## Computed minimum direct gaps of crystals that contain tellurium

Calculations with GLLB-SC in GPAW supplied the minimum direct gaps shown here for 12 crystals that contain tellurium. Relaxation of the structures had been done with PBE ahead of these runs. The mean atomic mass needs no calculation beyond the formula itself.

```
crystal	mean atomic mass (u)	minimum direct gap (eV)
Cd3HgTe4 (Pm)	131.0	0.617
HgCdTe2 (P1)	142.1	0.764
FeTeSe (Pmn2_1)	87.5	1.028
Zn4HgTe5 (Imm2)	110.0	1.042
Ba6GeTeN2 (P-6m2)	105.2	1.189
MgZn2CdTe4 (Pmm2)	97.2	1.949
MgCdTeS (R3m)	74.1	2.022
Mg2Cd2TeSe3 (Pmm2)	79.7	2.108
KInTe2 (I4/mcm)	102.3	2.124
Mg2Cd2TeSe3 (Cm)	79.7	2.178
MgTe (NiAs type)	76.0	3.361
TeO2 (P2_12_12_1)	53.2	5.007
```

Across the table, minimum direct gap mostly falls as mean atomic mass increases, so a higher mean atomic mass tends to mean a smaller minimum direct gap. For Mg2Cd2TeSe3 (Cm) (mean atomic mass 79.7 u, minimum direct gap 2.178 eV) and MgCdTeS (mean atomic mass 74.1 u, minimum direct gap 2.022 eV), the tendency fails: the higher mean atomic mass belongs to Mg2Cd2TeSe3 (Cm), yet its minimum direct gap is larger. Ba6GeTeN2 is another exception: its mean atomic mass is higher than that of FeTeSe (105.2 u vs. 87.5 u), yet its minimum direct gap is larger (1.189 eV vs. 1.028 eV). Crystals that contain mercury, 3 in all, reach a mean minimum direct gap of 0.808 eV. The remaining ones come to 2.330 eV. Values of minimum direct gap range from 0.617 eV for Cd3HgTe4 up to 5.007 eV for TeO2.

Not all of these crystals need be makeable, and calculations of this kind do not decide that. Some exist only on paper.